The table below lists 7 crystals of three elements with their band gap and effective hole mass. All of these values come from PBEsol calculations run in VASP. The geometry of each crystal comes from an earlier relaxation with PBE.

| crystal | band gap (eV) | hole mass (mₑ) |
|---|---|---|
| Ge4Te3Se (R3m) | 0.4 | 0.101 |
| Tl3BiF6 (Fm-3m) | 1.8 | 0.390 |
| Mn2SO4 (P2/c) | 0.3 | 0.550 |
| In2SeS (Pmn2_1) | 1.2 | 0.597 |
| HfSnO4 (P2/c) | 3.1 | 2.078 |
| Y6MoO12 (R-3) | 2.3 | 2.293 |
| BaSr3F8 (Pm-3m) | 6.3 | 2.941 |

Roughly speaking, the crystals that have the larger effective hole mass are also the ones with the larger band gap, though there are exceptions. Mn2SO4 and Ge4Te3Se go against the trend. Mn2SO4 has the larger effective hole mass of the two (0.550 mₑ versus 0.101 mₑ), but its band gap of 0.3 eV is smaller than the 0.4 eV we get for Ge4Te3Se. Of all the crystals here, BaSr3F8 has the largest effective hole mass, at 2.941 mₑ, and Ge4Te3Se has the smallest, at 0.101 mₑ.